**Distance to the site's neighbours and maximum atomic spin moment for a set of point defects in crystals that contain chlorine**

This table holds calculated distance to the site's neighbours and maximum atomic spin moment for 8 point defects in crystals that contain chlorine. The calculations were done in Quantum ESPRESSO at the PBEsol level.

| crystal | crystal structure | defect | mean distance to neighbours (Å) | max. spin moment of an atom (μB) |
|---|---|---|---|---|
| Ca2AsCl | P3m1 | Ag-doped, +1.5% biaxial strain in the (0001) plane, cell of 36 atoms | 2.85 | 0.08 |
| Na3ClO | Pm-3m | S-doped, cell of 40 atoms | 3.06 | 0.19 |
| CdCl2 | – | Se-doped, sheet, cell of 36 atoms | 2.65 | 0.46 |
| LiCl | R-3m | 3.7% S, +1% biaxial strain in the (111) plane | 2.55 | 0.53 |
| Li4H8Br3ClO4 | Pm | 25% Ni | 2.01 | 0.87 |
| KCl | rock salt | O-doped, cell of 32 atoms | 2.94 | 0.95 |
| VCl3 | – | 25% Mg, sheet | 2.47 | 1.57 |
| CoH4Cl2O2 | C2/m | Ni-doped, cell of 36 atoms | 1.99 | 2.41 |

Crystals with a larger distance to the site's neighbours mostly have a smaller maximum atomic spin moment. One exception is O-doped KCl. Its distance to the site's neighbours is larger than that of Se-doped CdCl2 (2.94 Å against 2.65 Å), and still its maximum atomic spin moment, at 0.95 μB, is larger than that of Se-doped CdCl2, at 0.46 μB. The distance to the site's neighbours hardly differs between Li4H8Br3ClO4 with 25% Ni (2.01 Å) and Ni-doped CoH4Cl2O2 (1.99 Å), while the maximum atomic spin moment does: 0.87 μB for Li4H8Br3ClO4 with 25% Ni, 2.41 μB for Ni-doped CoH4Cl2O2. The mean distance to the site's neighbours is 2.35 Å for the 3 crystals that contain oxygen and 2.69 Å for all others.